### Point defects in crystals that contain manganese: density of states near the Fermi level and maximum atomic spin moment

Calculations with r2SCAN in the unnamed code gave the density of states near the Fermi level and maximum atomic spin moment of 17 point defects in crystals that contain manganese, which are listed here.

```json
[
  {"crystal": "MnGaCo2", "crystal structure": "Heusler", "defect": "Ni-doped, cell of 32 atoms", "DOS within 0.4 eV of the Fermi level (states/eV per atom)": 0.7, "max. spin moment of an atom (μB)": 3.09},
  {"crystal": "MnCoP", "crystal structure": "Pnma", "defect": "25% B", "DOS within 0.4 eV of the Fermi level (states/eV per atom)": 0.4, "max. spin moment of an atom (μB)": 3.29},
  {"crystal": "MnB2", "crystal structure": "P6/mmm", "defect": "Mg-doped, cell of 24 atoms", "DOS within 0.4 eV of the Fermi level (states/eV per atom)": 0.2, "max. spin moment of an atom (μB)": 3.31},
  {"crystal": "MnGaGe", "crystal structure": "P4/nmm", "defect": "Sn-doped, cell of 24 atoms", "DOS within 0.4 eV of the Fermi level (states/eV per atom)": 0.4, "max. spin moment of an atom (μB)": 3.44},
  {"crystal": "MnCo2Sn", "crystal structure": "Heusler", "defect": "Ni-doped, cell of 32 atoms", "DOS within 0.4 eV of the Fermi level (states/eV per atom)": 0.5, "max. spin moment of an atom (μB)": 3.51},
  {"crystal": "Mn3N2", "crystal structure": "I4/mmm", "defect": "Fe-doped, cell of 40 atoms", "DOS within 0.4 eV of the Fermi level (states/eV per atom)": 0.3, "max. spin moment of an atom (μB)": 3.57},
  {"crystal": "MnNiP", "crystal structure": "P-62m", "defect": "S-doped, cell of 27 atoms", "DOS within 0.4 eV of the Fermi level (states/eV per atom)": 0.5, "max. spin moment of an atom (μB)": 3.58},
  {"crystal": "MnZnNi6", "crystal structure": "P4/mmm", "defect": "Ni vacancy (site 1 of 2), cell of 31 atoms", "DOS within 0.4 eV of the Fermi level (states/eV per atom)": 0.7, "max. spin moment of an atom (μB)": 3.66},
  {"crystal": "MnNi3", "crystal structure": "Cu3Au type", "defect": "Mo-doped, cell of 32 atoms", "DOS within 0.4 eV of the Fermi level (states/eV per atom)": 0.6, "max. spin moment of an atom (μB)": 3.68},
  {"crystal": "MnPt8", "crystal structure": "I4/mmm", "defect": "C interstitial, cell of 28 atoms", "DOS within 0.4 eV of the Fermi level (states/eV per atom)": 0.9, "max. spin moment of an atom (μB)": 4.10},
  {"crystal": "LiMnPd2", "crystal structure": "Heusler", "defect": "Sn-doped, cell of 32 atoms", "DOS within 0.4 eV of the Fermi level (states/eV per atom)": 0.3, "max. spin moment of an atom (μB)": 4.13},
  {"crystal": "MnPt3", "crystal structure": "Cu3Au type", "defect": "Sn-doped, cell of 32 atoms", "DOS within 0.4 eV of the Fermi level (states/eV per atom)": 0.6, "max. spin moment of an atom (μB)": 4.14},
  {"crystal": "MnPt5P", "crystal structure": "P4/mmm", "defect": "P interstitial, cell of 29 atoms", "DOS within 0.4 eV of the Fermi level (states/eV per atom)": 0.3, "max. spin moment of an atom (μB)": 4.23},
  {"crystal": "MnRhSb", "crystal structure": "half-Heusler", "defect": "Si-doped, cell of 24 atoms", "DOS within 0.4 eV of the Fermi level (states/eV per atom)": 0.6, "max. spin moment of an atom (μB)": 4.24},
  {"crystal": "Sc2MnPt9", "crystal structure": "P4/mmm", "defect": "Pt vacancy (site 4 of 4), cell of 23 atoms", "DOS within 0.4 eV of the Fermi level (states/eV per atom)": 0.7, "max. spin moment of an atom (μB)": 4.26},
  {"crystal": "MnPd", "crystal structure": "CsCl type", "defect": "Cu-doped, cell of 32 atoms", "DOS within 0.4 eV of the Fermi level (states/eV per atom)": 0.5, "max. spin moment of an atom (μB)": 4.28},
  {"crystal": "MnInCu4", "crystal structure": "P6_3mc", "defect": "Mn-on-In antisite, cell of 36 atoms", "DOS within 0.4 eV of the Fermi level (states/eV per atom)": 0.3, "max. spin moment of an atom (μB)": 4.31}
]
```

- At 4.31 μB, the maximum atomic spin moment of the Mn-on-In antisite in MnInCu4 is the largest in the set. That of Ni-doped MnGaCo2, 3.09 μB, is the smallest.
- Within this set, the maximum atomic spin moment does not follow the density of states near the Fermi level in any clear way.
- Crystals that contain cobalt, 3 in number, average a maximum atomic spin moment of 3.30 μB. The rest average 3.92 μB.